Here we have 8 crystals of space group C2/m. Their Fermi velocities were computed with PBE, using FLEUR. The structures used here had already been relaxed with r2SCAN. The formula alone gives the mean atomic mass, so that column does not depend on the calculations.

```
crystal  mean atomic mass (u)  mean Fermi velocity (×10⁵ m/s)
AlGa                       48                            12.9
Se                         79                             5.6
Te                        128                             5.3
GaAuTe2                   130                             8.3
ZrNbRe2                   139                             6.0
NbRe2Mo                   140                             6.2
HfNbRe2                   161                             6.0
TaNbRe2                   162                             6.2
```

Sorting the table by Fermi velocity does not bring the mean atomic mass into any clear order. Looking at the Fermi velocity, AlGa sits at the top with 12.9 ×10⁵ m/s, while Te is at the bottom with 5.3 ×10⁵ m/s.